# Computed electron affinity and ionisation energy for single layers that contain bromine

Listed below are 7 single layers that contain bromine together with their electron affinity and ionisation energy. These values were obtained from PBEsol calculations in VASP 6.6.1. The crystal structures used here had previously been relaxed with PBE.

```
crystal,electron affinity (eV),ionisation energy (eV)
CrSBr,5.47,5.843
CrCoS2Br2,5.69,5.740
HfBrN,4.15,6.181
GaCuBr4,4.80,5.231
GeBrN,5.06,6.479
GaAuBr4,4.84,5.530
Cr3CoS4Br4,5.73,5.759
```

At 6.479 eV, the ionisation energy of GeBrN is the highest in this set. That of GaCuBr4, at 5.231 eV, is the lowest. No clear relation between ionisation energy and electron affinity is apparent in this table.